A table of Poisson's ratio, transverse speed of sound and maximum zone-centre phonon frequency without LO shift for crystals that contain gallium

We calculated the Poisson's ratio, transverse speed of sound and maximum zone-centre phonon frequency without LO shift of 20 crystals that contain gallium with PET-OMat-S, using UPET, and collect the results here.

| crystal | Poisson's ratio | transverse speed of sound (km/s) | max. phonon at Γ, no LO shift (cm⁻¹) |
|---|---|---|---|
| GaNi4Ge3 (Im-3m) | 0.4569 | 1.169 | 209.09 |
| BaGa2Te4 (Cccm) | 0.2459 | 1.475 | 223.35 |
| Ga2In2SbAs3 (Pm) | 0.2632 | 2.286 | 236.97 |
| SrTiGa4 (P6/mmm) | 0.2641 | 2.416 | 252.01 |
| Ga5SbAs4 (R3m) | 0.2359 | 2.638 | 253.52 |
| Ti2GaRh (Pmmm) | 0.3819 | 2.241 | 256.27 |
| AlGaNiPd (P4mm) | 0.3580 | 2.366 | 299.71 |
| AlGa2Sb2As (Imm2) | 0.2398 | 2.547 | 311.75 |
| AlGa2In3As6 (P31m) | 0.2593 | 2.433 | 315.96 |
| Al2Ga2Sb3As (R3m) | 0.2475 | 2.560 | 321.50 |
| GaFe4S8 (F-43m) | 0.2472 | 2.866 | 389.29 |
| GaB2SbAs2 (I-4m2) | 0.2157 | 3.378 | 592.18 |
| Ga2InN3 (I-4m2) | 0.2602 | 3.659 | 618.18 |
| ScGaBi2O6 (R3) | 0.3123 | 2.356 | 636.51 |
| AlGa2As2N (Cm) | 0.2425 | 3.215 | 646.23 |
| YGa5N6 (Cm) | 0.2933 | 3.536 | 672.30 |
| AlGaInN3 (P2_1) | 0.2553 | 4.061 | 677.95 |
| Al2GaIn3N6 (P31m) | 0.2700 | 3.709 | 684.30 |
| AlGaB2N4 (Pm) | 0.2699 | 5.491 | 1027.87 |
| GaBO3 (R-3c) | 0.2700 | 4.489 | 1206.49 |

Crystals with a higher transverse speed of sound mostly have a higher maximum zone-centre phonon frequency without LO shift as well, though the trend is not strict. One exception is Ga5SbAs4, with a transverse speed of sound of 2.638 km/s and a maximum zone-centre phonon frequency without LO shift of 253.52 cm⁻¹, compared with ScGaBi2O6, with a transverse speed of sound of 2.356 km/s and a maximum zone-centre phonon frequency without LO shift of 636.51 cm⁻¹. Its transverse speed of sound is higher, but its maximum zone-centre phonon frequency without LO shift is lower. Taking only the 3 crystals that contain boron, the mean maximum zone-centre phonon frequency without LO shift is 942.18 cm⁻¹. The remaining crystals average 412.05 cm⁻¹. In this table, GaBO3 has the highest maximum zone-centre phonon frequency without LO shift, at 1206.49 cm⁻¹, and GaNi4Ge3 the lowest, at 209.09 cm⁻¹.

These calculations do not settle whether each crystal can be made. A few of them have so far been described only on paper.